Computed formation energy and minimum optical phonon frequency for crystals of space group I4/mmm

Computed with LDA (unnamed code): formation energy and minimum optical phonon frequency for 7 crystals of space group I4/mmm. The mean atomic mass is not a computed result, it follows from the formula.

```
crystal        formation energy (eV/atom)  min. optical phonon at Γ (cm⁻¹)  mean atomic mass (u)
YIr2Si2                             -1.14                           111.41                   106
Bi2SeO2                             -1.17                            61.19                   106
Sb2SeO2                             -1.07                           -53.75                    71
Ge3TeS2                             -0.18                          -118.95                    68
SrCaTi4Sn2O12                       -3.02                          -159.95                    37
As2SeO2                             -0.72                          -192.90                    52
P2SeO2                              -0.55                          -400.03                    35
```

YIr2Si2 has the highest minimum optical phonon frequency (111.41 cm⁻¹), P2SeO2 the lowest (-400.03 cm⁻¹). A higher mean atomic mass usually goes with a higher minimum optical phonon frequency. One exception is As2SeO2. Its mean atomic mass is higher than that of SrCaTi4Sn2O12 (52 u vs 37 u), but its minimum optical phonon frequency is lower (-192.90 cm⁻¹ vs -159.95 cm⁻¹). In the series P2SeO2 -400.03 cm⁻¹, As2SeO2 -192.90 cm⁻¹, Sb2SeO2 -53.75 cm⁻¹, Bi2SeO2 61.19 cm⁻¹, the minimum optical phonon frequency increases with every step down the group. Any negative phonon frequency in the table is really an imaginary frequency, so this form of the structure is not stable.